Below are the distance to the site's neighbours and change in volume per atom of 12 iridium-doped crystals. They were calculated with the unnamed code, using r2SCAN+rVV10.

```
crystal    crystal structure                      defect  mean distance to neighbours (Å)  change in volume (%)
LiLa2FeO6                R-3  Ir-doped, cell of 40 atoms                             1.94                   2.1
ZrO2                P4_2/nmc  Ir-doped, cell of 48 atoms                             2.00                   0.4
InP                 wurtzite  Ir-doped, cell of 36 atoms                             2.28                  −1.7
SnS2               CdI2 type  Ir-doped, cell of 27 atoms                             2.38                  −3.2
SnS                     Pnma  Ir-doped, cell of 32 atoms                             2.39                  −2.1
TiCo2            cubic Laves  Ir-doped, cell of 24 atoms                             2.41                   2.1
InSe                P6_3/mmc  Ir-doped, cell of 32 atoms                             2.44                  −1.4
Hf4Co7Ge6              Im-3m  Ir-doped, cell of 34 atoms                             2.53                   1.0
Ni3Pt             Cu3Au type  Ir-doped, cell of 32 atoms                             2.54                  −0.2
WSe2                P6_3/mmc  Ir-doped, cell of 24 atoms                             2.57                   0.5
Rh                       fcc  Ir-doped, cell of 27 atoms                             2.67                   0.1
Ge2Sb2Te5              P-3m1  Ir-doped, cell of 36 atoms                             2.72                  −2.6
```

In these results, change in volume per atom and distance to the site's neighbours did not appear to be related in any clear way.